**Distance to the site's neighbours and substitution energy of point defects in crystals that contain sulfur**

The table below lists the distance to the site's neighbours and substitution energy of 10 point defects in crystals that contain sulfur, calculated with r2SCAN in the unnamed code.

```
crystal       crystal structure                             defect  mean distance to neighbours (Å)  substitution energy (eV)
Zn5Be2Se3S4                 R3m         Bi-doped, cell of 42 atoms                           2.5428                       3.7
Zn3SeS2                    P3m1         Bi-doped, cell of 48 atoms                           2.5990                       3.2
InS                        Pnnm         Ge-doped, cell of 32 atoms                           2.5003                       2.9
Nb2W2MoS10                    –  Sb-doped, sheet, cell of 30 atoms                           2.8489                       2.6
In2Ag2Se3S                   C2         Sb-doped, cell of 32 atoms                           2.7374                       1.9
MgZn2Cd2S5                  R3m         Te-doped, cell of 40 atoms                           2.6363                       1.7
Ag2HgSiSe2S2                 C2         As-doped, cell of 32 atoms                           2.3553                       1.3
ZnS                      P6_3mc         Zr-doped, cell of 32 atoms                           2.5122                       1.1
Ag2HgSnSe2S2                 C2         Cl-doped, cell of 32 atoms                           3.0322                       0.0
KCSN                       Pbcm          O-doped, cell of 32 atoms                           1.2229                      -0.7
```

Of all the crystals in the table, Bi-doped Zn5Be2Se3S4 has the highest substitution energy (3.7 eV) and O-doped KCSN has the lowest substitution energy (-0.7 eV). Knowing the substitution energy of a crystal in this set tells us little about its distance to the site's neighbours.